**Maximum gap near the Fermi level and maximum atomic spin moment of point defects in crystals that contain zinc**

The table lists maximum gap near the Fermi level and maximum atomic spin moment for 7 point defects in crystals that contain zinc. All values were calculated with PBE in CP2K 2026.2. Structure relaxation used a different method: PBEsol.

| crystal | crystal structure | defect | max. gap near the Fermi level (eV) | max. spin moment of an atom (μB) |
|---|---|---|---|---|
| Zn2Al3InO8 | Cm | N-doped, cell of 28 atoms | 1.408 | 0.7 |
| ZnGa2O4 | spinel | Zn vacancy, cell of 27 atoms | 2.315 | 0.5 |
| Mg2ZnO3 | I4/mmm | 6.67% N, +0.75% biaxial strain in the (001) plane | 1.964 | 0.4 |
| ZnHgSiSe4 | I-4 | Bi-doped, cell of 35 atoms | 0.995 | 0.2 |
| MgZnO2 | R-3m | Mg vacancy, cell of 27 atoms | 2.652 | 0.2 |
| ZnN2O6 | Pa-3 | Al-doped, cell of 36 atoms | 3.046 | 0.1 |
| Zn2Cd3TeS4 | I-4m2 | Zn vacancy, cell of 29 atoms | 1.186 | 0.0 |

The maximum gap near the Fermi level and the maximum atomic spin moment show no clear relation in this table. The maximum atomic spin moment spans from 0.0 μB for the Zn vacancy in Zn2Cd3TeS4 to 0.7 μB for N-doped Zn2Al3InO8.